Band gap and ionisation energy of sheets that contain magnesium

Below are 6 sheets that contain magnesium with their band gap and ionisation energy. The values come from PBE+D3 calculations run in SIESTA.

```
crystal          form  band gap (eV)  ionisation energy (eV)
MgCl2        2 layers            6.0                     8.2
MgCdCl4  single layer            4.3                     7.9
MgBr2    single layer            5.1                     7.2
MgCdBr4  single layer            3.6                     7.0
MgCdI4   single layer            2.4                     6.1
MgH2O2       2 layers            4.1                     4.5
```

At one end of the ionisation energy column stands MgCl2 with 8.2 eV. At the other end stands MgH2O2 with 4.5 eV. The ionisation energy mostly follows the band gap. A larger band gap usually comes with a higher ionisation energy. MgBr2 and MgCdCl4 go against this. Although MgBr2 has the larger band gap of the two (5.1 eV and 4.3 eV), its ionisation energy of 7.2 eV is lower than the 7.9 eV of MgCdCl4.